Formation energy, density and lattice parameter a of crystals of the CsCl type

The following table collects the formation energy, density and lattice parameter a for 7 crystals of the CsCl type. Every entry comes from a calculation with PET-OMAD-S in UPET.

```json
[
  {"crystal": "LuIr", "formation energy (eV/atom)": -0.813, "density (g/cm³)": 16.705, "a (Å)": 3.317},
  {"crystal": "RuSi", "formation energy (eV/atom)": -0.725, "density (g/cm³)": 8.714, "a (Å)": 2.909},
  {"crystal": "VRe", "formation energy (eV/atom)": -0.359, "density (g/cm³)": 14.525, "a (Å)": 3.004},
  {"crystal": "GaRu", "formation energy (eV/atom)": -0.306, "density (g/cm³)": 10.630, "a (Å)": 2.988},
  {"crystal": "InSb", "formation energy (eV/atom)": 0.087, "density (g/cm³)": 7.581, "a (Å)": 3.728},
  {"crystal": "HfTi", "formation energy (eV/atom)": 0.130, "density (g/cm³)": 9.946, "a (Å)": 3.356},
  {"crystal": "YNb", "formation energy (eV/atom)": 0.557, "density (g/cm³)": 6.730, "a (Å)": 3.553}
]
```

The formation energy ranges from -0.813 eV/atom for LuIr up to 0.557 eV/atom for YNb. As a rule, a higher formation energy tends to come with a lower density in this table, though not in every case. A departure from this is found for GaRu and RuSi. Although the formation energy of GaRu is higher (-0.306 eV/atom versus -0.725 eV/atom), its density is higher (10.630 g/cm³ versus 8.714 g/cm³).